Calculated ionisation energy and electron affinity of films with (11-20) faces

The table lists the calculated ionisation energy and electron affinity of 12 films with (11-20) faces, obtained at the optB88-vdW level with CP2K. The structures used here had first been relaxed with PBE.

| crystal | crystal structure | film | ionisation energy (eV) | electron affinity (eV) |
|---|---|---|---|---|
| AlGaB2N4(11-20) | P3m1 | 7.2 Å | 5.4 | 3.31 |
| Sc3InN4(11-20) | R-3m | 6.5 Å | 4.4 | 3.36 |
| Pb2SeS(11-20) | R-3m | 8.6 Å | 4.8 | 3.53 |
| Al4GaSbAs4(11-20) | R3m | 4.1 Å | 5.5 | 3.65 |
| Cd2TeSe(11-20) | P3m1 | 4.5 Å | 5.9 | 3.70 |
| B2PN(11-20) | P3m1 | 8.7 Å | 5.0 | 3.97 |
| Ge2SnTeSe2(11-20) | P3m1 | 4.2 Å | 5.1 | 4.08 |
| TiSiC2(11-20) | P6_3mc | 4.8 Å | 4.4 | 4.32 |
| NbSiC2(11-20) | R3m | 6.4 Å | 4.4 | 4.38 |
| Cu3AuSO(11-20) | R3m | 9.8 Å | 5.5 | 4.67 |
| Si2GeC(11-20) | P3m1 | 3.5 Å | 4.7 | 4.68 |
| AlGa4As5(11-20) | R3m | 6.1 Å | 5.1 | 4.69 |

No clear link between the electron affinity and the ionisation energy emerged from these values. For the 3 crystals that contain silicon, the average ionisation energy was 4.5 eV. The remaining crystals averaged 5.2 eV.